**Calculated elastic constant C44, minimum optical phonon frequency and bulk modulus for crystals that contain lutetium**

The table below lists the elastic constant C44, minimum optical phonon frequency and bulk modulus of 16 crystals that contain lutetium, all calculated with PET-MAD-S 1.6 in UPET.

| crystal | structure | C44 (GPa) | min. optical phonon at Γ (cm⁻¹) | bulk modulus (GPa) |
|---|---|---|---|---|
| Lu4AsPSe3 | P-6m2 | 11.48 | -30.16 | 68 |
| Lu4Bi3P | Pm-3m | 25.20 | 20.33 | 63 |
| Lu2ScTl9 | P-3m1 | 9.42 | 27.35 | 51 |
| LuAgS2 | R-3m | 4.52 | 38.46 | 85 |
| Lu2ScCd9 | P-3m1 | 19.72 | 41.78 | 61 |
| Lu6ZnPbC2 | P4/mmm | 60.58 | 60.79 | 93 |
| Lu6ZnSnC2 | P4/mmm | 64.92 | 61.67 | 97 |
| RbLuF4 | R-3m | 30.13 | 65.01 | 59 |
| LuYP4C4 | P4/m | 31.51 | 69.92 | 69 |
| Lu4PN3 | Pm-3m | 116.95 | 73.10 | 141 |
| Lu4As3P | Pm-3m | 58.60 | 84.00 | 89 |
| LuPdGe | P6_3mc | 50.30 | 86.23 | 106 |
| LuYAuOs | F-43m | 47.04 | 88.36 | 108 |
| LuAlIn2 | P4/mmm | 38.74 | 90.48 | 65 |
| LuAl2GaS6 | R3 | 34.88 | 91.22 | 91 |
| LuScInN3 | I4mm | 137.19 | 115.28 | 179 |

The bulk modulus is highest for LuScInN3, at 179 GPa, and lowest for Lu2ScTl9, at 51 GPa. Crystals with a higher elastic constant C44 mostly have a higher bulk modulus as well, although this is a tendency rather than a strict rule. A counterexample is found in RbLuF4 and LuAgS2: 30.13 GPa against 4.52 GPa in elastic constant C44, so RbLuF4 has the higher elastic constant C44, but 59 GPa against 85 GPa in bulk modulus, so its bulk modulus is lower. Negative values in the phonon table are how imaginary frequencies are written. If a structure has one, we conclude that it is not stable in this form.